**Crystals of space group I4_1md that contain oxygen: lattice parameter c and band gap**

This memo reports lattice parameter c and band gap for 9 crystals of space group I4_1md that contain oxygen. All values come from r2SCAN calculations in the unnamed code.

\begin{tabular}{lrr}
\hline
crystal & c (Å) & band gap (eV) \\
\hline
NbVO4 & 6.021 & 0.36 \\
HfGeO4 & 6.145 & 2.71 \\
HfSnO4 & 6.440 & 3.02 \\
Ti4CO & 6.111 & 0.00 \\
HfSiO4 & 5.976 & 3.97 \\
AlIrO4 & 5.965 & 0.00 \\
InIrO4 & 6.522 & 0.00 \\
HfPbO4 & 6.669 & 1.24 \\
ZrTiO4 & 6.219 & 2.75 \\
\hline
\end{tabular}

These results do not tie the band gap to the lattice parameter c in any consistent way. Within one group the band gap changes direction along the series HfSiO4 3.97 eV, HfGeO4 2.71 eV, HfSnO4 3.02 eV, HfPbO4 1.24 eV.